## Exercise on crystals of space group R3: density, band gap and volume per atom

For this exercise we calculated the density, band gap and volume per atom of 9 crystals of space group R3 with AM05, using VASP 6.6.1, and collected the results in the table. No calculation is behind the mean atomic mass. The formula of each crystal determines it.

```
crystal    density (g/cm³)  band gap (eV)  mean atomic mass (u)  volume per atom (Å³)
Na2VBiO6              5.10           1.12                 40.19                 13.08
Li2VBiO6              5.48           1.24                 36.98                 11.20
NaNb2AgO6             5.69           2.03                 41.27                 12.04
NaNb2CuO6             5.38           0.93                 36.83                 11.38
Li7TaO6               4.15           4.45                 23.25                  9.30
SrSiP                 3.55           0.00                 48.89                 22.86
SrSiSb                4.49           0.00                 79.16                 29.31
SrSiAs                4.17           0.00                 63.54                 25.28
Sc2AlInO6             4.91           3.83                 32.77                 11.09
```

- Crystals with a larger volume per atom mostly have a higher mean atomic mass as well, although this is a tendency rather than a strict rule.
- Compare Na2VBiO6 with NaNb2AgO6. Although Na2VBiO6 has the larger volume per atom of the two (13.08 Å³ against 12.04 Å³), its mean atomic mass of 40.19 u is lower than the 41.27 u of NaNb2AgO6.
- A clean trend appears in SrSiP 22.86 Å³, SrSiAs 25.28 Å³, SrSiSb 29.31 Å³: with each step down the group, the volume per atom rises.

As a rule, AM05 gives band gaps that are smaller than those found in measurements.